## Calculated maximum zone-centre phonon frequency without LO shift, mean nearest-neighbour distance and minimum optical phonon frequency for crystals that contain tantalum

The values of maximum zone-centre phonon frequency without LO shift, mean nearest-neighbour distance and minimum optical phonon frequency shown here for 17 crystals that contain tantalum come from MACE-MPA-0 calculations carried out in MACE. The column for mean atomic mass is derived from the formula alone and is not a calculated result.

| crystal | structure | mean atomic mass (u) | max. phonon at Γ, no LO shift (cm⁻¹) | mean nearest-neighbour distance (Å) | min. optical phonon at Γ (cm⁻¹) |
|---|---|---|---|---|---|
| TaNb2 | I4/mmm | 122.25 | 179.81 | 2.8684 | 138.8 |
| TaAgRu2 | Heusler | 122.74 | 185.24 | 2.7317 | 101.1 |
| ZrTaSi | Ima2 | 100.09 | 290.04 | 2.6888 | 69.4 |
| TaNbGa2Fe4 | R-3m | 79.59 | 249.08 | 2.5772 | 118.7 |
| LaScTa2S8 | Cm | 66.85 | 437.27 | 2.4249 | -41.5 |
| TiTaSiC | P4/mmm | 67.23 | 497.72 | 2.3317 | -158.5 |
| Ta6AlSiC4 | P-6m2 | 99.07 | 578.52 | 2.2801 | 52.5 |
| Ta3Nb3C2N4 | P-3m1 | 75.13 | 556.53 | 2.2141 | -55.9 |
| TaNbWC3 | P3m1 | 82.29 | 592.63 | 2.2075 | -28.5 |
| TaNbWC3 | Imm2 | 82.29 | 568.12 | 2.1992 | -42.8 |
| TaWMoN3 | R3 | 83.79 | 578.93 | 2.1909 | 92.6 |
| Ti7TaC4 | R3m | 47.01 | 672.65 | 2.1042 | 144.5 |
| Li4TaSbO6 | C2 | 35.54 | 656.59 | 2.0659 | -113.7 |
| Zr2HfTaO8 | C222 | 55.82 | 608.67 | 2.0558 | 65.4 |
| Hf2TiTaO8 | P2 | 59.48 | 712.22 | 2.0090 | 73.7 |
| TaNbV2O8 | Pmmm | 41.98 | 728.95 | 2.0042 | -138.5 |
| TaNbB2O8 | I-4m2 | 35.29 | 940.17 | 1.5784 | 171.4 |

In this set, TaNbB2O8 has the smallest mean nearest-neighbour distance, at 1.5784 Å, and TaNb2 the largest mean nearest-neighbour distance, at 2.8684 Å. Broadly speaking, crystals whose mean nearest-neighbour distance is larger mostly have a lower maximum zone-centre phonon frequency without LO shift. One exception is Ti7TaC4 against Zr2HfTaO8: Ti7TaC4 has the larger mean nearest-neighbour distance (2.1042 Å against 2.0558 Å), yet its maximum zone-centre phonon frequency without LO shift is higher, at 672.65 cm⁻¹ compared with 608.67 cm⁻¹.

Where a phonon frequency in the table is negative, it is really imaginary, so the structure in question is not stable in this form.